## A look at the distance to the site's neighbours and change in volume per atom of point defects in crystals that contain phosphorus

The table below lists the distance to the site's neighbours and change in volume per atom of 14 point defects in crystals that contain phosphorus. I calculated all values with PET-OMat-S in UPET.

```
crystal      crystal structure                      defect  mean distance to neighbours (Å)  change in volume (%)
GaP                   wurtzite  Se-doped, cell of 48 atoms                             2.56                  1.09
Ga2In6As7P                  Pm  Te-doped, cell of 32 atoms                             2.91                  1.91
Al3Ga3As2P4               Pmm2  Ge-doped, cell of 24 atoms                             2.47                  0.38
Al2Ga2PN3                 P3m1  Si-doped, cell of 32 atoms                             2.36                 -0.15
Al2PN                      R3m                    7.69% Ge                             2.42                  0.01
MoP2                    Cmc2_1  Br-doped, cell of 36 atoms                             2.47                  1.52
AlIn4P5                    R3m  Pb-doped, cell of 30 atoms                             2.66                  1.15
Ga3InP4                    R3m  As-doped, cell of 32 atoms                             2.53                  0.77
Al2GaP3                     Cm                    12.5% Zn                             2.38                  0.14
AlInAsP                   Pmm2  Pb-doped, cell of 32 atoms                             2.74                  2.51
Al3CuP2Se2               P-4m2   S-doped, cell of 32 atoms                             2.45                 -0.14
In5AsP4                    R3m   S-doped, cell of 30 atoms                             2.69                  0.50
GaAlP2                      Cm                    12.5% Zn                             2.37                  0.18
ScRuP                    P-62m                     16.7% S                             2.52                  0.05
```

I see a general tendency for the distance to the site's neighbours to be larger when the change in volume per atom is larger. It is a tendency, not a law. The tendency does not hold for Br-doped MoP2 compared with S-doped In5AsP4. Although the change in volume per atom of Br-doped MoP2 is larger (1.52 % against 0.50 %), its distance to the site's neighbours, 2.47 Å, is smaller than the 2.69 Å of S-doped In5AsP4. Likewise, GaAlP2 with 12.5% Zn has a larger change in volume per atom than S-doped Al3CuP2Se2 (0.18 % and -0.14 %), while the distance to the site's neighbours of GaAlP2 with 12.5% Zn, 2.37 Å, is smaller than the 2.45 Å of S-doped Al3CuP2Se2. Of all the crystals in the table, Te-doped Ga2In6As7P has the largest distance to the site's neighbours, 2.91 Å. The smallest distance to the site's neighbours, 2.36 Å, belongs to Si-doped Al2Ga2PN3. Averaging the distance to the site's neighbours gives 2.71 Å for the 5 crystals that contain indium and 2.44 Å for all the others.